With PBEsol in SIESTA 5.4.2, the density and density of states near the Fermi level were calculated for 14 crystals of space group R3m that contain carbon. The table collects the results.

| crystal | density (g/cm³) | DOS within 0.2 eV of the Fermi level (states/eV per atom) |
|---|---|---|
| Si2GeC | 3.658 | 0.117 |
| Ge3C | 5.460 | 0.155 |
| TiCrC | 5.580 | 0.837 |
| TiNbCN | 6.737 | 0.334 |
| CrMoSiC | 6.746 | 0.835 |
| Ta2Si3C5 | 7.086 | 0.200 |
| ZrNbCN | 7.560 | 0.325 |
| TaNbSiC | 9.380 | 0.664 |
| HfTiCN | 9.691 | 0.293 |
| TaMoSiC | 9.845 | 0.794 |
| TaVCN | 10.867 | 0.412 |
| HfNbCN | 10.884 | 0.324 |
| HfTa2NbC4 | 12.502 | 0.292 |
| TaWCN | 15.157 | 0.321 |

The highest density of states near the Fermi level in the table belongs to TiCrC, at 0.837 states/eV per atom, and the lowest to Si2GeC, at 0.117 states/eV per atom. Between density and density of states near the Fermi level there is no evident trend across the listed crystals.

Calculations of this kind do not show whether all of these crystals can be made. Some of them exist only on paper.